This file covers 15 crystals of three elements. Their minimum direct gap and effective electron mass are results of calculations with r2SCAN+rVV10 in VASP 6.6.1, not measured values. Before the present calculations, each structure was relaxed with r2SCAN.

\begin{tabular}{lrr}
\hline
crystal & minimum direct gap (eV) & electron mass (mₑ) \\
\hline
NaCdSb (P4/nmm) & 0.43 & 0.20 \\
AlGa5Sb6 (P3m1) & 0.48 & 0.03 \\
TiCdN2 (P3m1) & 0.98 & 0.30 \\
Zn3Te2Se (P3m1) & 1.13 & 0.13 \\
Ge3Sn3N8 (P-6) & 1.13 & 0.17 \\
Y2Si2Se7 (C2/m) & 1.39 & 0.32 \\
TiSnS4 (I-4) & 1.57 & 0.68 \\
Al2CO (P-4m2) & 1.74 & 0.28 \\
Zr3Ge3N8 (P-6) & 1.89 & 0.34 \\
Ca3SeS2 (P-6m2) & 2.97 & 0.60 \\
ZrGeO4 (P2\_1/c) & 3.14 & 0.79 \\
SnSiO4 (I4\_1md) & 3.24 & 0.30 \\
AlInO3 (P6\_3/mmc) & 3.32 & 0.29 \\
LaTaO4 (Cmc2\_1) & 3.93 & 1.51 \\
CsAsF6 (R-3) & 6.67 & 0.85 \\
\hline
\end{tabular}

Across the table, the minimum direct gap mostly rises with the effective electron mass, though not in every case. TiSnS4 and AlInO3 run against the tendency: with an effective electron mass of 0.68 mₑ against 0.29 mₑ, TiSnS4 has the larger effective electron mass, whereas its minimum direct gap, 1.57 eV against 3.32 eV, is smaller.